The table lists layer spacing, mean nearest-neighbour distance and energy above the bulk for 12 sheets that contain tungsten, calculated with MACE-MPA-0+D3(BJ) in MACE.

```
crystal        form  layer spacing (Å)  mean nearest-neighbour distance (Å)  energy above the bulk (J/m²)
WMoTe4     2 layers               7.01                                 2.71                          0.55
WTeSe      4 layers               6.57                                 2.61                          0.69
W2TeSe3    2 layers               6.87                                 2.57                          0.57
WMoSe4     4 layers               6.59                                 2.53                          0.52
WTeS       5 layers               6.66                                 2.53                          0.72
W2MoSe3S3  2 layers               6.38                                 2.45                          0.51
WMoSe2S2   3 layers               6.27                                 2.44                          0.52
W2MoSe2S4  2 layers               6.26                                 2.43                          0.52
W2SeS3     3 layers               6.23                                 2.43                          0.53
WS2        4 layers               6.12                                 2.41                          0.49
W3MoS8     2 layers               6.05                                 2.40                          0.49
WMoS4      4 layers               6.21                                 2.40                          0.52
```

On the whole, mean nearest-neighbour distance and layer spacing rise together in this table: where the mean nearest-neighbour distance is larger, the layer spacing is mostly larger too. The tendency does not hold for WTeSe and WTeS. Although the mean nearest-neighbour distance of WTeSe is larger (2.61 Å compared with 2.53 Å), its layer spacing of 6.57 Å is smaller than the 6.66 Å of WTeS.